Band gap and density of crystals of space group P4_2/mnm

This table gives 8 crystals of space group P4_2/mnm with their band gap and density, calculated in the unnamed plane-wave code with r2SCAN+D3(BJ)-ATM.

```
crystal,band gap (eV),density (g/cm³)
CuO,0.00,5.7
VO2,0.00,4.7
CdO,0.18,6.3
ZnO,1.22,5.5
CdSe,1.24,5.3
O,2.12,1.5
MgO,4.20,2.7
HfO2,4.55,9.3
```

Density and band gap are not clearly related here.